## Table of maximum gap near the Fermi level, distance to the site's neighbours, change in volume per atom and substitution energy for magnesium-doped crystals

The following table holds results for 8 magnesium-doped crystals, namely their maximum gap near the Fermi level, distance to the site's neighbours, change in volume per atom and substitution energy. These were computed with PBE in VASP.

| crystal | crystal structure | defect | max. gap near the Fermi level (eV) | mean distance to neighbours (Å) | change in volume (%) | substitution energy (eV) |
|---|---|---|---|---|---|---|
| GaInCu2O4 | P-3m1 | Mg-doped, cell of 32 atoms | 0.5 | 2.153 | 0.636 | -1.5 |
| Li2NbCo3O8 | R-3m | Mg-doped, cell of 28 atoms | 0.6 | 2.073 | 2.087 | -3.0 |
| Al7As5P2 | R3m | Mg-doped, cell of 42 atoms | 1.3 | 2.557 | 0.818 | 0.8 |
| Al3As2P | Cm | Mg-doped, cell of 36 atoms | 1.5 | 2.553 | 0.909 | 0.9 |
| YAgO2 | P6_3/mmc | Mg-doped, +1.2% biaxial strain in the (0001) plane, cell of 32 atoms | 2.2 | 1.943 | -0.131 | -1.3 |
| NaLiNb2O6 | R3 | Mg-doped, cell of 40 atoms | 2.9 | 2.170 | -2.014 | -0.2 |
| LiNbO3 | R3c | Mg-doped, cell of 40 atoms | 3.2 | 2.121 | 0.559 | 0.1 |
| Li2BrCl | P4/mmm | Mg-doped, cell of 32 atoms | 4.2 | 2.857 | 3.918 | 2.7 |

At 2.7 eV, the substitution energy of Mg-doped Li2BrCl is the highest in this set, while Mg-doped Li2NbCo3O8 has the lowest substitution energy, -3.0 eV. Across most of the table, the crystals with a larger distance to the site's neighbours are also the ones with a higher substitution energy. Mg-doped YAgO2 and Mg-doped GaInCu2O4 are one counterexample. The distance to the site's neighbours of Mg-doped GaInCu2O4 (2.153 Å) is larger than that of Mg-doped YAgO2 (1.943 Å), but the substitution energy of Mg-doped GaInCu2O4 (-1.5 eV) is lower than that of Mg-doped YAgO2 (-1.3 eV).

The defect energies are given for neutral defects, with atoms exchanged with the pure elements.